### Table of elastic constant C44, band gap and Young's modulus for crystals that contain selenium

This table gives elastic constant C44, band gap and Young's modulus for 12 crystals that contain selenium. The values are not measured. They were calculated with PBE, using CP2K.

```
crystal	structure	C44 (GPa)	band gap (eV)	Young's modulus (GPa)
CdHg2Se3	P3m1	12	0.00	37.5
GeSnSeS	P4/mmm	22	0.00	83.4
ZrSiSe	P4/nmm	75	0.00	130.2
AgSe3	Im-3m	20	0.00	77.4
Sn2TeSe	R-3m	43	0.00	70.9
SrHfSe3	cubic perovskite	25	0.26	79.7
ZnIn2Se4	I-4	23	0.93	44.0
NbSeF2	P4/mmm	25	0.00	103.9
Cd3Se2S	I-4m2	22	0.60	42.5
Rb2SeBr6	Fm-3m	7	1.61	13.9
InSe	rock salt	16	0.00	39.6
LiAsSe2	R-3m	24	0.79	72.7
```

As a rule of thumb for this table, the higher the elastic constant C44, the higher the Young's modulus. Not every pair of crystals follows it. Compare Sn2TeSe and GeSnSeS. Sn2TeSe has the higher elastic constant C44, 43 GPa against 22 GPa. Its Young's modulus, however, is lower: 70.9 GPa against 83.4 GPa. The highest Young's modulus in the table belongs to ZrSiSe (130.2 GPa), and the lowest to Rb2SeBr6 (13.9 GPa).